Elemental crystals, calculated mean nearest-neighbour distance and elastic constant C11

Below are mean nearest-neighbour distance and elastic constant C11 for 8 elemental crystals. These are calculated values, obtained with revPBE in SIESTA.

| crystal | structure | mean nearest-neighbour distance (Å) | C11 (GPa) |
|---|---|---|---|
| W | bcc | 2.77 | 514.0 |
| Sn | I4/mmm | 3.39 | 50.7 |
| Mg | hcp | 3.19 | 59.9 |
| Si | P6_3/mmc | 2.38 | 175.6 |
| Ni | fcc | 2.51 | 221.6 |
| Ba | bcc | 4.23 | 38.5 |
| Ti | fcc | 2.93 | 126.6 |
| Mo | bcc | 2.75 | 457.4 |

The elastic constant C11 ranges from 38.5 GPa for Ba to 514.0 GPa for W. In most cases, the crystal with the larger mean nearest-neighbour distance has the lower elastic constant C11. An exception: W has a larger mean nearest-neighbour distance than Si (2.77 Å against 2.38 Å), yet its elastic constant C11 of 514.0 GPa is higher than the 175.6 GPa of Si.